Band gaps of crystals that contain strontium from calculation

The band gaps shown in the table for 13 crystals that contain strontium are not measured but computed, using HSE06 as implemented in VASP 6.6.1. The structures used here were not relaxed with the same method but had been relaxed beforehand with r2SCAN. The mean atomic mass requires no calculation of the crystal at all, since it follows from the formula.

| crystal | structure | band gap (eV) | mean atomic mass (u) |
|---|---|---|---|
| BaSrHfTiO6 | Pmm2 | 4.0 | 54.73 |
| Sr2AuSb | Heusler | 0.9 | 123.49 |
| BaSrZrHfO6 | C2/c | 5.1 | 59.07 |
| SrTiO3 | P2_1/m | 5.8 | 36.70 |
| Sr2Au2SeSF2 | P4mm | 1.3 | 89.78 |
| Sr2Cu2SeSF2 | P4mm | 2.7 | 56.42 |
| SrPb3O4 | Pm-3m | 0.0 | 96.65 |
| SrSn2Sb2 | P-3m1 | 0.0 | 113.71 |
| Sr3HfTiO7 | I4mm | 3.3 | 50.10 |
| BaSr3O4 | Pm-3m | 3.9 | 58.02 |
| Sr3CaO4 | Pm-3m | 4.8 | 45.87 |
| Sr3ZnO4 | Cmmm | 3.5 | 49.03 |
| SrPt2O6 | P-31m | 0.0 | 63.75 |

As a tendency, the crystals whose mean atomic mass is higher show a smaller band gap, even if a few do not fit. A counterexample is provided by BaSrZrHfO6, whose mean atomic mass of 59.07 u is higher than the 50.10 u of Sr3HfTiO7, while its band gap (5.1 eV) is nevertheless larger than the 3.3 eV of Sr3HfTiO7. A mean band gap of 3.4 eV is found for the 9 crystals that contain oxygen, against 1.2 eV for all the rest.